For each of 7 films that contain iron, the table gives the net spin moment per atom, density of states near the Fermi level and work function, computed with PBE using the SIESTA 5.4.2 code. Before any of these values were calculated, the structures were relaxed using PBEsol.

| crystal | crystal structure | film | net moment per atom (μB) | DOS within 0.2 eV of the Fermi level (states/eV per atom) | work function (eV) |
|---|---|---|---|---|---|
| TlFeNiS2(100) | I-4m2 | 5.5 Å | 0.06 | 0.51 | 4.2 |
| FeCo2Ni2(100) | C2/m | 14.2 Å | 1.47 | 1.12 | 4.2 |
| FeCo4(100) | C2/m | 10.7 Å | 1.87 | 0.96 | 4.2 |
| Fe2C(001) | Pnnm | 4.2 Å | 1.35 | 0.89 | 4.2 |
| Fe3Sn(0001) | P6_3/mmc | 8.5 Å | 1.75 | 0.79 | 4.3 |
| AlFe(110) | CsCl type | 8.0 Å | 0.72 | 0.90 | 4.4 |
| FeTe2(010) | Pnnm | 15.4 Å | 0.22 | 0.60 | 4.5 |

Where the density of states near the Fermi level is higher, the net spin moment per atom is usually larger as well. The comparison of AlFe(110) with Fe3Sn(0001) goes against the trend. With 0.90 states/eV per atom to 0.79 states/eV per atom, AlFe(110) has the higher density of states near the Fermi level, but with 0.72 μB to 1.75 μB, its net spin moment per atom is the smaller of the two. FeCo4(100) has the largest net spin moment per atom in the table, 1.87 μB, and TlFeNiS2(100) the smallest net spin moment per atom, 0.06 μB.